**Calculated density of states near the Fermi level, bulk modulus and transverse speed of sound for crystals that contain germanium**

Here we have 11 crystals that contain germanium, and for each one the table lists the density of states near the Fermi level, bulk modulus and transverse speed of sound, which we calculated with PBEsol in the unnamed plane-wave code.

| crystal | DOS within 0.2 eV of the Fermi level (states/eV per atom) | bulk modulus (GPa) | transverse speed of sound (km/s) |
|---|---|---|---|
| Cd2Ge (antifluorite) | 0.24 | 56.6 | 1.23 |
| Ac2ZnGe (Heusler) | 0.89 | 51.7 | 1.59 |
| GePb (wurtzite) | 0.16 | 42.1 | 1.62 |
| TaNbGe (P3m1) | 0.52 | 168.5 | 1.88 |
| Mg2TiGeSe6 (R3) | 0.14 | 62.7 | 2.00 |
| SrPdGe3 (I4mm) | 0.36 | 82.1 | 2.24 |
| GeSn2C (P3m1) | 0.24 | 75.0 | 2.27 |
| TiVGe2 (Imm2) | 0.69 | 142.8 | 2.33 |
| ReGe2 (I4/mmm) | 0.52 | 188.3 | 2.78 |
| Mn3ZnGe2 (P6/mmm) | 0.99 | 97.0 | 3.13 |
| ZrNiGe2 (P4/nmm) | 0.64 | 134.3 | 3.18 |

Now compare bulk modulus with transverse speed of sound: crystals with a higher bulk modulus mostly have a higher transverse speed of sound too. Not every crystal fits, though. TaNbGe has a bulk modulus of 168.5 GPa against 75.0 GPa for GeSn2C, but its transverse speed of sound, at 1.88 km/s, is lower than the 2.27 km/s of GeSn2C.

We can write down one more exception with Cd2Ge and GePb. The bulk modulus is higher for Cd2Ge, 56.6 GPa compared with 42.1 GPa for GePb. For transverse speed of sound, though, the value of Cd2Ge, 1.23 km/s, is lower than the value of GePb, 1.62 km/s. For bulk modulus, the two ends are ReGe2 at 188.3 GPa and GePb at 42.1 GPa.